**The mean nearest-neighbour distance, formation energy and density of crystals of three elements**

For 10 crystals of three elements, the mean nearest-neighbour distance, formation energy and density were computed with MACE-MPA-0+D3(BJ) in MACE, and the results appear in the table. No calculation was needed for the mean atomic mass, which followed from each formula.

| crystal | mean nearest-neighbour distance (Å) | mean atomic mass (u) | formation energy (eV/atom) | density (g/cm³) |
|---|---|---|---|---|
| InAuI4 (C2/m) | 2.9558 | 136.6 | -0.563 | 6.58 |
| MnCdTe2 (Cm) | 2.7546 | 105.6 | -0.207 | 5.26 |
| Al2CdTe4 (spinel) | 2.7907 | 96.7 | -0.352 | 5.58 |
| AlIn3As4 (P3m1) | 2.5706 | 83.9 | -0.223 | 5.14 |
| CdSnO3 (R-3) | 2.0998 | 55.8 | -1.673 | 7.00 |
| TaAlO4 (P-4m2) | 1.9073 | 45.3 | -2.958 | 7.55 |
| SiGeS4 (I4_1/a) | 2.1613 | 38.2 | -0.540 | 2.98 |
| ScGaO3 (Pmn2_1) | 1.9776 | 32.5 | -2.699 | 4.90 |
| SiGeO4 (C2) | 1.6559 | 27.5 | -2.377 | 2.94 |
| Si3GeO8 (Immm) | 1.7844 | 23.7 | -2.638 | 4.72 |

The mean nearest-neighbour distance and the mean atomic mass tended to go up together in this table. The tendency did not hold for Al2CdTe4 and MnCdTe2. Although Al2CdTe4 had the larger mean nearest-neighbour distance, 2.7907 Å against 2.7546 Å, its mean atomic mass was lower (96.7 u against 105.6 u). No crystal in the table exceeded the mean nearest-neighbour distance of InAuI4, which came to 2.9558 Å, and none fell below the 1.6559 Å of SiGeO4.